# Crystals that contain sodium: refractive indices at 589 nm with excitons

The numbers below are calculated, not measured. They give refractive indices at 589 nm with excitons for 12 crystals that contain sodium, from HSE06+BSE runs in VASP. All crystal structures come from an earlier relaxation with r2SCAN. The mean atomic mass follows from the formula alone. The calculations don't give it.

| crystal | structure | refractive index at 589 nm, with excitons | mean atomic mass (u) |
|---|---|---|---|
| NaBr | rock salt | 1.926 | 51.45 |
| Na2BrCl | P4/mmm | 1.854 | 40.33 |
| Na2BrCl | P4/nmm | 1.861 | 40.33 |
| NaIO3 | P6_3 | 1.864 | 39.58 |
| NaGaS2 | I-42d | 2.376 | 39.21 |
| NaYO2 | R-3m | 2.003 | 35.97 |
| NaNbO3 | R3c | 2.298 | 32.78 |
| NaNbO3 | R-3 | 2.118 | 32.78 |
| NaCl | rock salt | 1.776 | 29.22 |
| NaAlS2 | I-42d | 2.179 | 28.52 |
| NaAlO2 | P4_12_12 | 1.696 | 20.49 |
| NaBO2 | I-42d | 1.676 | 16.45 |

There is no clear trend between refractive index at 589 nm with excitons and mean atomic mass in these crystals. The highest refractive index at 589 nm with excitons in the table belongs to NaGaS2 (2.376). The lowest belongs to NaBO2 (1.676).